Calculations with PET-OMAD-S in UPET 0.3.1 give the lattice parameter a, density and minimum optical phonon frequency of 16 crystals with the Heusler structure that contain molybdenum, collected in the table.

```
crystal	a (Å)	density (g/cm³)	min. optical phonon at Γ (cm⁻¹)
Ta2HgMo	6.5282	15.719	103.79
TaWMo2	6.3330	14.558	161.01
Ta2CdMo	6.5201	13.665	101.40
Ta2ZnMo	6.3615	13.499	103.79
RuWMo2	6.2206	13.157	66.53
LiTa2Mo	6.3100	12.288	115.68
NbWMo2	6.3327	12.257	179.90
TaNbMo2	6.3899	11.857	175.32
TiTaMo2	6.3276	11.030	155.98
Ti2IrMo	6.1766	10.821	181.95
Ti2PtMo	6.2180	10.686	173.05
AlRu2Mo	6.0540	9.731	187.41
TiNbMo2	6.3233	8.740	151.81
Ti2NiMo	6.0796	7.401	204.70
Al2NiMo	5.9724	6.504	177.17
Ti2AlMo	6.2704	5.891	177.14
```

- With 15.719 g/cm³, Ta2HgMo shows the highest density. Ti2AlMo shows the lowest, with 5.891 g/cm³.
- A higher density mostly goes with a larger lattice parameter a.
- RuWMo2 departs from this trend: its density of 13.157 g/cm³ exceeds the 11.030 g/cm³ of TiTaMo2, yet its lattice parameter a of 6.2206 Å is smaller than the 6.3276 Å of TiTaMo2.